### Crystals that contain nitrogen compared by density and elastic constant C12

Below are 11 crystals that contain nitrogen. The density and elastic constant C12 shown for them are PBEsol results from the unnamed code.

```
crystal    structure  density (g/cm³)  C12 (GPa)
Mn2FeC6N6      P-31m            2.762       45.3
CaMg2N2        P-3m1            2.981       65.3
Zr2AlN      P6_3/mmc            5.770       83.2
ScN        rock salt            4.396      106.5
ScIn3N4          R3m            6.109      107.3
TiMoN           P3m1            7.312      108.3
Nb4C3N         Pm-3m            8.038      125.3
Y3AlN4          R-3m            5.666      131.4
Zr2NbCN2       P-3m1            7.505      151.2
HfTaN         P4/nmm           14.590      178.4
Nb2VCN2        P-6m2            7.563      208.4
```

HfTaN has the highest density here, 14.590 g/cm³. Mn2FeC6N6 has the lowest, 2.762 g/cm³. The elastic constant C12 and the density tend to move together. A higher elastic constant C12 usually comes with a higher density. There can be exceptions. Not every pair follows this. For Y3AlN4, the elastic constant C12 is 131.4 GPa, above the 107.3 GPa of ScIn3N4. But the density of Y3AlN4 is 5.666 g/cm³, which is lower than the 6.109 g/cm³ of ScIn3N4. One caveat: these calculations say nothing about whether each crystal can be made. Some are only known on paper.